All values in the following table come from PBE+D3(BJ) calculations in Quantum ESPRESSO 7.5 and give the mean nearest-neighbour distance, effective electron mass and minimum optical phonon frequency of 7 crystals that contain indium.

```
crystal          mean nearest-neighbour distance (Å)  electron mass (mₑ)  min. optical phonon at Γ (cm⁻¹)
Ga3InSe4 (P3m1)                                2.515                0.09                             20.2
In2SeS (P-3m1)                                 2.595                0.10                             19.5
GaInS2 (P-6m2)                                 2.440                0.16                             22.1
AlInO3 (R3m)                                   1.988                0.19                             59.8
InBrO (Pmmn)                                   2.327                0.26                             48.9
In2SbI (P6_3mc)                                2.931                0.38                             12.1
InAgCl4 (C2/m)                                 2.562                0.47                             33.8
```

On the whole, the minimum optical phonon frequency runs against the mean nearest-neighbour distance: where the mean nearest-neighbour distance is larger, the minimum optical phonon frequency tends to be lower. One exception to this is InAgCl4, which has a larger mean nearest-neighbour distance than Ga3InSe4 (2.562 Å against 2.515 Å), yet its minimum optical phonon frequency of 33.8 cm⁻¹ is higher than the 20.2 cm⁻¹ of Ga3InSe4. In2SbI shows the largest mean nearest-neighbour distance in this set, 2.931 Å, and AlInO3 the smallest, 1.988 Å.